For 7 crystals of space group P3m1 that contain carbon, the minimum direct gap and lattice parameter a were calculated with r2SCAN+SOC using the unnamed plane-wave code, and the results are collected in the table below. The mean atomic mass listed in the table is not a result of the calculations but follows directly from the chemical formula.

<table>
<tr><th>crystal</th><th>minimum direct gap (eV)</th><th>mean atomic mass (u)</th><th>a (Å)</th></tr>
<tr><td>Si5GeC6</td><td>3.529</td><td>24</td><td>3.1035</td></tr>
<tr><td>GeC</td><td>3.510</td><td>42</td><td>3.2258</td></tr>
<tr><td>Si5SnC6</td><td>2.948</td><td>28</td><td>3.1595</td></tr>
<tr><td>MgZrSeC</td><td>1.370</td><td>52</td><td>3.9546</td></tr>
<tr><td>ZrCdSeC</td><td>1.293</td><td>74</td><td>4.0234</td></tr>
<tr><td>CaZrSeC</td><td>1.230</td><td>56</td><td>4.2715</td></tr>
<tr><td>ZrZnSeC</td><td>0.922</td><td>62</td><td>3.7802</td></tr>
</table>

A tendency can be observed for the lattice parameter a to be larger in crystals whose mean atomic mass is higher, though not without exceptions. ZrCdSeC departs from this tendency: its mean atomic mass is higher than that of CaZrSeC (74 u against 56 u), yet its lattice parameter a is smaller (4.0234 Å against 4.2715 Å). The largest lattice parameter a in the table belongs to CaZrSeC, at 4.2715 Å, while the smallest is that of Si5GeC6, at 3.1035 Å.

Some of the crystals considered here exist only on paper, and calculations of this kind cannot reveal which of them can be made.